We calculated the band gaps of 12 crystals of three elements using PBEsol+D3 as implemented in GPAW. The table below collects the values. The atomic positions and cells came from an earlier relaxation with HSE06. Unlike the other columns, the mean atomic mass required no calculation beyond the formula.

| crystal | structure | band gap (eV) | mean atomic mass (u) |
|---|---|---|---|
| Bi2TeO2 | I4/mmm | 0.000 | 115.5 |
| ZnSnAs2 | I-42d | 0.000 | 83.5 |
| InAgO2 | R-3m | 0.253 | 63.7 |
| MgPbP2 | I-42d | 0.419 | 73.4 |
| GaAgO2 | R-3m | 0.618 | 52.4 |
| GaCuS2 | I-42d | 0.732 | 49.3 |
| Bi2SO2 | I4/mmm | 0.758 | 96.4 |
| BaCu2O2 | I4_1/amd | 1.301 | 59.3 |
| Si3Sn3N8 | Pm | 1.609 | 39.5 |
| Mg2PN3 | Cmc2_1 | 3.702 | 20.3 |
| Li2SnF6 | P321 | 5.574 | 27.4 |
| Li2SiF6 | P321 | 8.348 | 17.3 |

Where the mean atomic mass was higher, the band gap was usually smaller. One exception was Bi2SO2 compared with InAgO2. Its mean atomic mass was higher, at 96.4 u versus 63.7 u, but its band gap, at 0.758 eV, was larger than the 0.253 eV of InAgO2. The 5 crystals that contain oxygen had a mean band gap of 0.586 eV, the rest one of 2.912 eV.